## On the elastic constant C33, lattice parameter a and elastic constant C11 of crystals of space group R-3 that contain fluorine

Calculations with PBEsol in the unnamed plane-wave code yield the elastic constant C33, lattice parameter a and elastic constant C11 of 8 crystals of space group R-3 that contain fluorine, which the table collects.

```
crystal	C33 (GPa)	a (Å)	C11 (GPa)
NbGaF6	5.2	6.298	4
TiMnF6	52.1	5.424	35
MnFeF6	75.8	5.365	49
GaInF6	87.8	5.173	57
CoPtF6	90.7	5.021	66
MnCoF6	98.4	5.061	66
MnNiF6	110.8	4.949	77
MgHfF6	91.0	5.632	101
```

Of the crystals in the table, NbGaF6 has the largest lattice parameter a, 6.298 Å, and MnNiF6 the smallest lattice parameter a, 4.949 Å. As a tendency, the lattice parameter a is smaller in those crystals whose elastic constant C33 is higher. Compare MgHfF6 and MnFeF6: the first has the higher elastic constant C33, 91.0 GPa against 75.8 GPa, but its lattice parameter a is larger, 5.632 Å against 5.365 Å.